# Computed elastic constant C33 and bulk modulus for crystals that contain aluminium

Using PET-MAD-S 1.6 in UPET, we calculated the elastic constant C33 and bulk modulus of 9 crystals that contain aluminium, and the results are collected in the table below.

```json
[
  {"crystal": "Al3InSb4", "structure": "P-4m2", "C33 (GPa)": 70, "bulk modulus (GPa)": 48.79},
  {"crystal": "Zn2AlCuS4", "structure": "I-42m", "C33 (GPa)": 103, "bulk modulus (GPa)": 76.44},
  {"crystal": "Al2In2BAs5", "structure": "R3m", "C33 (GPa)": 152, "bulk modulus (GPa)": 67.02},
  {"crystal": "Ti3AlSi2", "structure": "P6_3/mmc", "C33 (GPa)": 160, "bulk modulus (GPa)": 110.17},
  {"crystal": "Ti3Nb2Al3", "structure": "P6_3/mcm", "C33 (GPa)": 179, "bulk modulus (GPa)": 116.47},
  {"crystal": "Al2Ga4As3N3", "structure": "P3m1", "C33 (GPa)": 202, "bulk modulus (GPa)": 103.70},
  {"crystal": "AlCuAgIr", "structure": "P3m1", "C33 (GPa)": 263, "bulk modulus (GPa)": 147.43},
  {"crystal": "AlAuN2", "structure": "R3m", "C33 (GPa)": 299, "bulk modulus (GPa)": 160.62},
  {"crystal": "AlGa3In2N6", "structure": "P31m", "C33 (GPa)": 328, "bulk modulus (GPa)": 173.15}
]
```

Of all the crystals here, AlGa3In2N6 has the highest elastic constant C33, at 328 GPa, and Al3InSb4 the lowest elastic constant C33, at 70 GPa. A higher elastic constant C33 tends to go with a higher bulk modulus in this table. The trend is not without exceptions. The elastic constant C33 of Al2In2BAs5 is higher than that of Zn2AlCuS4, 152 GPa compared with 103 GPa, but the bulk modulus of Al2In2BAs5 is lower: 67.02 GPa against 76.44 GPa. A mean elastic constant C33 of 276 GPa for the 3 crystals that contain nitrogen compares with 154 GPa for all the others.